In the following table, 13 crystals that contain tantalum are compared by their density and volume per atom. These values come from calculations with LDA in Quantum ESPRESSO. The column with the mean atomic mass follows from the formula alone and is not a calculated result.

```
crystal            density (g/cm³)  mean atomic mass (u)  volume per atom (Å³)
TaW (CsCl type)              18.77                182.39                16.139
TaAl2 (I4/mmm)                8.16                 78.30                15.938
TaSiAs (P4/nmm)              10.11                 94.65                15.542
HfTaSi4 (Pmma)                8.72                 78.63                14.972
TaNi2Pb (Heusler)            14.50                126.38                14.472
TaCo3CuW (R3m)               14.19                100.86                11.799
TaRuN (P4/nmm)               14.18                 98.68                11.552
Na3TaO8 (I-42m)               4.55                 31.49                11.491
TaC (WC type)                14.43                 96.48                11.104
TaNbCN (R3m)                 11.71                 74.97                10.629
TaNbVN3 (P-6m2)              10.41                 61.14                 9.755
Ta2VN3 (P-6m2)               12.91                 75.81                 9.753
TiTaN2 (P4/mmm)              10.95                 64.21                 9.736
```

Of the crystals in the table, TaW has the highest density, at 18.77 g/cm³, and Na3TaO8 has the lowest density, at 4.55 g/cm³. There is a general tendency for the mean atomic mass and the density to rise together, so a higher mean atomic mass usually comes with a higher density. TaAl2 and TaNbVN3 go against this tendency. TaAl2 has the higher mean atomic mass of the two (78.30 u against 61.14 u), but its density (8.16 g/cm³) is lower than that of TaNbVN3 (10.41 g/cm³). The heavier atoms of TaAl2 would on their own raise the density, but they take up more room, at 15.938 Å³ per atom against 9.755 Å³ for TaNbVN3. As density is the mean atomic mass divided by the volume per atom, this is why TaAl2 ends up the less dense of the two.